Below are 14 films that contain oxygen, each with its electron affinity, surface energy, minimum direct gap and mean nearest-neighbour distance as calculated with HSE06 in the unnamed plane-wave code.

| crystal | crystal structure | film | electron affinity (eV) | surface energy (J/m²) | minimum direct gap (eV) | mean nearest-neighbour distance (Å) |
|---|---|---|---|---|---|---|
| Ba4P2O(110) | Cmce | 13.0 Å | 1.2 | 0.555 | 1.442 | 2.810 |
| LaZnPO(100) | P4/nmm | 12.0 Å | 2.2 | 0.930 | 1.924 | 2.355 |
| LaBiTeO2(100) | I4mm | 4.0 Å | 2.5 | 0.546 | 2.276 | 2.335 |
| Bi2SO2(001) | Pnnm | 9.5 Å | 3.9 | 0.609 | 1.352 | 2.261 |
| Sr2SnO4(110) | Cmce | 5.2 Å | 1.7 | 1.089 | 3.667 | 2.112 |
| In2O3(11-20) | R-3c | 8.3 Å | 5.4 | 1.363 | 2.092 | 2.084 |
| Sr2TiO4(100) | I4/mmm | 3.9 Å | 1.0 | 0.838 | 4.119 | 2.037 |
| SrNiO3(10-10) | P6_3mc | 4.6 Å | 2.1 | 0.659 | 3.345 | 1.982 |
| SrW2O6(010) | C2/m | 13.2 Å | 4.1 | 0.893 | 2.736 | 1.925 |
| ZnGeO3(001) | Pnma | 10.0 Å | 4.9 | 1.238 | 3.299 | 1.894 |
| Ga2O3(100) | Pbcn | 3.7 Å | 4.0 | 1.277 | 3.616 | 1.892 |
| CuScO2(11-20) | R-3m | 9.6 Å | 1.4 | 1.084 | 3.643 | 1.879 |
| Ag2SO3(001) | P2_1/c | 14.1 Å | 3.0 | 0.212 | 4.141 | 1.774 |
| Li2O(311) | antifluorite | 5.5 Å | 1.1 | 1.475 | 3.541 | 1.765 |

The largest minimum direct gap belongs to Ag2SO3(001) (4.141 eV), the smallest to Bi2SO2(001) (1.352 eV). In general, the mean nearest-neighbour distance falls as the minimum direct gap rises, although not in every case. Sr2SnO4(110) departs from this tendency: its minimum direct gap is larger than that of ZnGeO3(001) (3.667 eV against 3.299 eV), yet its mean nearest-neighbour distance is larger (2.112 Å against 1.894 Å).